# Calculated bulk modulus and elastic constant C33 of crystals of two elements

Listed below are 15 crystals of two elements together with their bulk modulus and elastic constant C33, as calculated in GPAW 26.7.0 at the r2SCAN level.

| crystal | structure | bulk modulus (GPa) | C33 (GPa) |
|---|---|---|---|
| TaP | WC type | 209.3 | 443.3 |
| TaS | I4_1md | 208.1 | 296.6 |
| NbS | I4_1md | 189.5 | 280.5 |
| TaAl | P4/mmm | 166.3 | 230.7 |
| AlNi | R-3m | 161.8 | 366.9 |
| PdTe | NiAs type | 105.0 | 149.0 |
| ZnSe | wurtzite | 65.5 | 129.3 |
| SiSn | P-6m2 | 63.3 | 149.0 |
| GeSn | P3m1 | 52.9 | 114.8 |
| CdSe | wurtzite | 52.0 | 83.2 |
| SrGa2 | P6/mmm | 47.2 | 75.0 |
| HgTe | wurtzite | 39.4 | 70.1 |
| SiPb3 | P-4m2 | 37.0 | 49.5 |
| GeS2 | P3_121 | 31.3 | 98.5 |
| HgSe | P3_121 | 15.7 | 39.3 |

As a general trend, a crystal with a higher elastic constant C33 tends to have a higher bulk modulus too. One case running against this is AlNi, whose elastic constant C33 (366.9 GPa) exceeds that of NbS (280.5 GPa) while its bulk modulus (161.8 GPa) is lower than that of NbS (189.5 GPa). A further exception is GeS2, which has a higher elastic constant C33 than SrGa2 (98.5 GPa compared with 75.0 GPa) but a lower bulk modulus (31.3 GPa compared with 47.2 GPa). The 3 crystals that contain tantalum have a mean bulk modulus of 194.6 GPa, the others a mean of 71.7 GPa. The bulk modulus ranges from 15.7 GPa for HgSe up to 209.3 GPa for TaP.